**Table of distance to the site's neighbours and change in volume per atom for point defects in crystals that contain carbon**

Below are 20 point defects in crystals that contain carbon. For each, the distance to the site's neighbours and change in volume per atom were calculated. The calculations used PBE in VASP.

| crystal | crystal structure | defect | mean distance to neighbours (Å) | change in volume (%) |
|---|---|---|---|---|
| Hf4AlInC2 | P-6m2 | Cd-doped, cell of 32 atoms | 3.229 | 0.1 |
| Hf4C3N | R-3m | 25% Zr | 2.354 | 1.1 |
| HfSiC2 | R3m | 14.3% In | 2.317 | 2.9 |
| HfTiNbC3 | P3m1 | 25% Zr | 2.303 | 0.3 |
| Nb2MoCN2 | P-6m2 | Ru-doped, cell of 24 atoms | 2.293 | 0.5 |
| Si4Ge2SnC3 | P3m1 | 8.33% Ga | 2.239 | 0.9 |
| Ta4NbC5 | R-3m | 25% W | 2.206 | -1.3 |
| HfNbAlC | P-3m1 | N-doped, cell of 32 atoms | 2.196 | -0.3 |
| Al4C3 | R-3m | Pb-doped, cell of 28 atoms | 2.185 | 4.9 |
| Si5C | P3m1 | N-doped, cell of 24 atoms | 2.176 | 2.0 |
| Ta2NbC3 | Immm | 25% Mn | 2.176 | -2.7 |
| Al6C3N2 | R-3m | 16.7% O | 2.167 | 0.9 |
| Si4SnC5 | I-4m2 | 20% B | 2.147 | 3.4 |
| Si7C | P-43m | B-doped, cell of 32 atoms | 2.099 | 1.0 |
| Ti2Si3C5 | P3m1 | 25% Nb | 2.062 | 1.0 |
| Al2CS | R3m | 25% Ge | 2.061 | 6.2 |
| Si3Sn2C5 | P3m1 | N-doped, cell of 30 atoms | 2.001 | -0.2 |
| LaB4C2 | Amm2 | P-doped, cell of 28 atoms | 1.977 | 4.8 |
| HfSi5Ge2C4 | Pmm2 | 25% N | 1.950 | -0.2 |
| CoNiC2O6 | R-3 | Al-doped, cell of 40 atoms | 1.945 | -0.6 |

The distance to the site's neighbours ranges from 1.945 Å for Al-doped CoNiC2O6 to 3.229 Å for Cd-doped Hf4AlInC2. Knowing the distance to the site's neighbours of a crystal in this table says little about its change in volume per atom. With 2.062 Å and 2.061 Å, the distance to the site's neighbours of Ti2Si3C5 with 25% Nb and Al2CS with 25% Ge is nearly the same. The change in volume per atom of Ti2Si3C5 with 25% Nb is 1.0 %, that of Al2CS with 25% Ge is 6.2 %.